**A table of crystals of three elements with their Poisson's ratio and Debye temperature**

Here are 18 crystals of three elements together with their Poisson's ratio and Debye temperature. These values are calculated, not measured: the method is PET-OMat-S, and the program is UPET 0.3.1. The mean atomic mass needs no calculation of the electronic structure. The formula is enough to give it.

| crystal | Poisson's ratio | mean atomic mass (u) | elastic Debye temperature (K) |
|---|---|---|---|
| Al4PN3 (Pm) | 0.251 | 22.62 | 766.8 |
| Li4ZrTi3 (I4mm) | 0.265 | 32.82 | 299.8 |
| FeCoB2 (Pbcm) | 0.292 | 34.10 | 710.7 |
| CuScO2 (R-3m) | 0.349 | 35.12 | 456.4 |
| Co5NiP3 (Amm2) | 0.341 | 49.59 | 470.4 |
| Al3Cu2Ag (P4/mmm) | 0.387 | 52.65 | 279.3 |
| ZrNb4N5 (R-3m) | 0.353 | 53.29 | 493.3 |
| Mn2FeNi (P4/mmm) | 0.010 | 56.10 | 538.0 |
| TiFe2Mo (P4/mmm) | 0.307 | 63.88 | 461.1 |
| NbWSi4 (Cmmm) | 0.208 | 64.85 | 579.0 |
| Zr2MnAl (Heusler) | 0.379 | 66.09 | 296.7 |
| TaVNi6 (P2_1/m) | 0.319 | 73.01 | 428.4 |
| ZrHfN2 (P2/m) | 0.270 | 74.43 | 519.1 |
| Ti4Pd7Ge6 (Im-3m) | 0.372 | 80.72 | 287.1 |
| AlCu2W (P4/mmm) | 0.293 | 84.48 | 392.9 |
| Nb2CrMo3 (R-3m) | 0.404 | 87.61 | 291.0 |
| CoNiPt2 (Cm) | 0.310 | 126.95 | 317.4 |
| In4AgAu (P4/mmm) | 0.332 | 127.35 | 164.0 |

The highest Debye temperature in the table belongs to Al4PN3 (766.8 K). The lowest belongs to In4AgAu (164.0 K). In most rows, the Poisson's ratio is lower when the Debye temperature is higher. This is a tendency rather than a strict rule. An exception appears with ZrNb4N5 and Li4ZrTi3. Although ZrNb4N5 has the higher Debye temperature (493.3 K against 299.8 K), its Poisson's ratio of 0.353 is higher than the 0.265 of Li4ZrTi3. If we pick out the 3 crystals that contain nitrogen, their mean Debye temperature is 593.1 K, compared with 398.1 K for the remaining ones.